This table covers 12 crystals of space group P-6m2 that contain silicon. Its columns give the elastic constant C13, Young's modulus and mean nearest-neighbour distance. The numbers come from SevenNet-l3i5 calculations run in SevenNet.

```
crystal      C13 (GPa)  Young's modulus (GPa)  mean nearest-neighbour distance (Å)
LuFe6Si3Ge3       76.2                  190.9                                2.454
ZrCo6Si3Ge3      111.0                  209.9                                2.402
TiCo6SiGe5       115.6                  181.4                                2.394
Ni4SiSn          104.2                   54.0                                2.385
InNi4Si           87.0                   51.0                                2.377
Ni4Si3Ge3        126.0                   65.7                                2.366
MgNi4Si          101.0                  101.1                                2.352
AlNi4Si          116.2                  114.2                                2.343
Mo2SiC           131.7                  216.7                                2.293
Ti6VSiC4         104.9                  208.9                                2.215
ZnCr4SiC2        161.2                  141.1                                2.125
Sc2CuSiN4        129.8                   61.1                                1.933
```

We looked for a connection between the elastic constant C13 and the Young's modulus. In this table, none is clearly visible. Let us start with the Young's modulus. Mo2SiC has the highest Young's modulus in the table, at 216.7 GPa. InNi4Si has the lowest, at 51.0 GPa.